**Table of band gap and formation energy for crystals of space group P1 that contain oxygen**

Below are band gap and formation energy of 9 crystals of space group P1 that contain oxygen. We calculated them with VASP at the PBEsol level. Note on the mass column: these values come from the formulas, not from the calculations. PBEsol usually underestimates band gaps relative to measurements.

| crystal | band gap (eV) | mean atomic mass (u) | formation energy (eV/atom) |
|---|---|---|---|
| KNaLi6Pb2O8 | 1.539 | 36 | -1.5906 |
| Zn4AsPH2O10 | 2.778 | 29 | -1.6035 |
| ZrTi3O8 | 2.501 | 30 | -3.2283 |
| KNaGa2O4 | 2.953 | 33 | -1.8280 |
| ScTiInSiO7 | 3.436 | 32 | -2.8512 |
| K4ZnCd3O6 | 0.763 | 47 | -1.2283 |
| ScAl4GaIn2O12 | 3.088 | 32 | -2.6273 |
| SiGeO4 | 4.220 | 27 | -2.2790 |
| Ti2Si3SnO12 | 3.652 | 27 | -2.6734 |

Of all entries, SiGeO4 has the largest band gap, 4.220 eV. K4ZnCd3O6 has the smallest one, 0.763 eV. In this table, the mean atomic mass tends to drop as the band gap rises. Compare ScTiInSiO7 (band gap 3.436 eV, mean atomic mass 32 u) with Zn4AsPH2O10 (band gap 2.778 eV, mean atomic mass 29 u). Here the crystal with the larger band gap has the higher mean atomic mass. Averaged over the 3 crystals that contain potassium, the band gap is 1.752 eV. For the rest it is 3.279 eV.